Minimum direct gaps of crystals of three elements

Calculated values of minimum direct gaps are given for 9 crystals of three elements. The calculations used revPBE in GPAW 26.7.0. Each structure had first been relaxed with PBEsol. The mean atomic mass is not a calculated result but follows from the formula.

| crystal | mean atomic mass (u) | minimum direct gap (eV) |
|---|---|---|
| In3BN4 (Pm) | 51 | 0.25 |
| Li2SO4 (Cmcm) | 16 | 6.83 |
| CaZrO3 (P4mm) | 36 | 3.87 |
| Si2GeN4 (Imma) | 26 | 2.02 |
| ScAlO3 (R3c) | 24 | 4.91 |
| Ga2AsP (P3m1) | 61 | 1.01 |
| GaCuO2 (P6_3/mmc) | 41 | 1.74 |
| ScInN2 (P-4m2) | 47 | 2.10 |
| Li8TiO6 (R-3) | 13 | 3.63 |

Of all the entries, Li2SO4 has the largest minimum direct gap, at 6.83 eV. The smallest minimum direct gap, 0.25 eV, is found for In3BN4. As a tendency, a larger minimum direct gap goes with a lower mean atomic mass. Compare ScAlO3 with Li8TiO6: the minimum direct gap is 4.91 eV against 3.63 eV, so larger for ScAlO3, while the mean atomic mass of ScAlO3 is higher, 24 u against 13 u.